Crystals of four elements, density and mean nearest-neighbour distance

This table holds the calculated density and mean nearest-neighbour distance of 14 crystals of four elements. The calculations were done in GPAW 26.7.0 at the PBEsol level.

| crystal | density (g/cm³) | mean nearest-neighbour distance (Å) |
|---|---|---|
| LuSc2BiO6 (P4/mmm) | 7.46 | 2.154 |
| ScSb2S4I (P4/mmm) | 3.68 | 2.677 |
| AlGaTlSb3 (P3m1) | 5.92 | 2.688 |
| GaCdPd10As2 (Pmmm) | 10.70 | 2.555 |
| Ba2IClF2 (P4mm) | 4.99 | 2.880 |
| GaAgTeSe (P4mm) | 7.45 | 2.893 |
| ZnCdTeSe (P3m1) | 5.72 | 2.536 |
| AlInAu2Sb4 (P222) | 9.10 | 2.805 |
| ZnPbSbAs (I2_12_12_1) | 6.69 | 2.570 |
| AlTlSeS (R3m) | 6.54 | 2.667 |
| CdSn3TeS3 (Pmm2) | 5.86 | 2.784 |
| TiCrCuS4 (Ima2) | 4.10 | 2.265 |
| LaLuIr6B4 (P6/mmm) | 15.62 | 2.359 |
| TiSnSeO2 (Pmm2) | 5.37 | 2.125 |

For these crystals, the mean nearest-neighbour distance and the density appear to be unrelated. The density is highest for LaLuIr6B4 (15.62 g/cm³) and lowest for ScSb2S4I (3.68 g/cm³). The mean density is 5.04 g/cm³ for the 4 crystals that contain sulfur and 7.90 g/cm³ for all others.